# Calculated work function, density of states near the Fermi level and mean nearest-neighbour distance of films that contain carbon

Using VASP 6.6.1 at the r2SCAN level, we have calculated the work function, density of states near the Fermi level and mean nearest-neighbour distance of 8 films that contain carbon. The results are collected in the table below.

| crystal | crystal structure | film | work function (eV) | DOS within 0.2 eV of the Fermi level (states/eV per atom) | mean nearest-neighbour distance (Å) |
|---|---|---|---|---|---|
| TiMoC(100) | I-4m2 | 6.3 Å | 3.958 | 0.683 | 2.0306 |
| Hf4NbC3N2(010) | Imm2 | 9.0 Å | 2.914 | 0.230 | 2.1820 |
| Ge3Sn2C(11-20) | P3m1 | 5.9 Å | 4.590 | 0.442 | 2.2628 |
| TiVCN(110) | P4/mmm | 8.3 Å | 3.610 | 0.587 | 2.0083 |
| Nb3MoCN2(100) | I4mm | 10.9 Å | 3.448 | 0.480 | 2.1108 |
| WMoC(100) | Pca2_1 | 9.0 Å | 4.289 | 0.538 | 2.0756 |
| Nb2CS(11-20) | P6_3/mmc | 4.9 Å | 3.909 | 0.493 | 2.2304 |
| Ti2CN(010) | Cmmm | 17.0 Å | 3.454 | 0.276 | 2.0964 |

Across the table, the mean nearest-neighbour distance spans from 2.0083 Å in TiVCN(110) up to 2.2628 Å in Ge3Sn2C(11-20). A larger mean nearest-neighbour distance is, for the most part, accompanied by a lower density of states near the Fermi level. Nb2CS(11-20) and Ti2CN(010) run counter to this tendency. The mean nearest-neighbour distance of Nb2CS(11-20) (2.2304 Å) exceeds that of Ti2CN(010) (2.0964 Å), whereas the density of states near the Fermi level of Nb2CS(11-20) (0.493 states/eV per atom) is higher than that of Ti2CN(010) (0.276 states/eV per atom).